For 10 crystals of three elements, density and formation energy were computed using MACE-MPA-0 in MACE 0.3.16, and the results are collected below.

| crystal | structure | density (g/cm³) | formation energy (eV/atom) |
|---|---|---|---|
| Mg2SbCl | R3m | 3.2 | -0.6943 |
| CoCu6Pt | P-6m2 | 10.6 | 0.0391 |
| Ba2CdO3 | Pnma | 6.3 | -2.1621 |
| GePb2Se3 | P3m1 | 7.3 | -0.4333 |
| CuAuO2 | R-3m | 8.3 | -0.1774 |
| MnCo2B | Pnma | 7.9 | -0.2434 |
| ZnSiN2 | Pna2_1 | 4.7 | -0.8436 |
| Nb2VRe | P2/m | 10.9 | -0.1184 |
| NaBiTe2 | Fdd2 | 5.9 | -0.5314 |
| ZnCdO2 | R3m | 6.0 | -1.3094 |

In general, density and formation energy go up together here, with a few departures. Compare Ba2CdO3 with Mg2SbCl. The density of Ba2CdO3 is 6.3 g/cm³, that of Mg2SbCl 3.2 g/cm³, and yet the formation energy of Ba2CdO3 (-2.1621 eV/atom) is lower than that of Mg2SbCl (-0.6943 eV/atom).